For 8 crystals of four elements, the band gaps were computed at the PBE0+D3(BJ) level with the unnamed code. The table gives the results. Structures used here come from earlier relaxations with r2SCAN. The mean atomic mass column is computed from the chemical formula alone.

```
crystal	structure	band gap (eV)	mean atomic mass (u)
AlGa2InSb4	R3m	0.95	96
AlGa2InAs4	R3m	1.39	73
YGa6InN8	C2/m	1.56	46
YScGa6N8	C2/m	1.71	42
AlGa2InP4	R3m	2.45	51
KNaH2Se2	Pm	4.08	37
La2YSc3O9	P4/mmm	4.74	43
KNaH2S2	Pm	4.82	21
```

Of all entries, KNaH2S2 has the largest band gap, 4.82 eV, and AlGa2InSb4 the smallest, 0.95 eV. Crystals with a larger band gap mostly have a lower mean atomic mass. AlGa2InP4 and YGa6InN8 go against this tendency. AlGa2InP4 has the larger band gap (2.45 eV against 1.56 eV), yet its mean atomic mass, 51 u, is higher than that of YGa6InN8, 46 u. Going down the group in the series AlGa2InP4 2.45 eV, AlGa2InAs4 1.39 eV, AlGa2InSb4 0.95 eV, the band gap decreases at every step. The mean band gap is 1.61 eV for the 5 crystals that contain gallium and 4.55 eV for the remaining ones.